Table entries give the volume per atom and density for 13 crystals of space group R3m that contain carbon. These values come from PBEsol calculations carried out in VASP. The mean atomic mass is not a calculated result. It follows directly from the chemical formula.

```
crystal    volume per atom (Å³)  mean atomic mass (u)  density (g/cm³)
GePb5C2                    24.8                 141.6             9.49
In2TeC                     24.4                  92.3             6.29
Ge5Sn2C                    22.4                  76.6             5.68
NbSi4Ge4C                  19.1                  50.8             4.43
Si7Ge2C                    18.5                  35.4             3.17
Si3GeSnC3                  13.9                  39.0             4.67
TiNbAsC                    13.6                  56.9             6.93
TiTaSiC                    13.3                  67.2             8.41
Al2Au2C3                   13.2                  69.1             8.72
HfTaVC2                    12.2                  86.9            11.78
TaNbW2C3                   11.6                  96.8            13.87
Hf3VC2N2                   11.0                  79.8            12.03
HfMoCN                     10.9                  75.1            11.48
```

The table shows a tendency for the density to decrease as the volume per atom increases. GePb5C2 and Si3GeSnC3 run against this tendency. GePb5C2 has the larger volume per atom (24.8 Å³ against 13.9 Å³), yet its density is higher (9.49 g/cm³ against 4.67 g/cm³). The larger volume per atom of GePb5C2 would, taken alone, make it less dense than Si3GeSnC3. Its atoms, however, are heavier on average. The mean atomic mass is 141.6 u for GePb5C2 and 39.0 u for Si3GeSnC3. Since density is mean atomic mass over volume per atom, this difference decides the outcome. A mean volume per atom of 11.4 Å³ is found for the 3 crystals that contain hafnium. The rest of the table gives a mean of 17.5 Å³.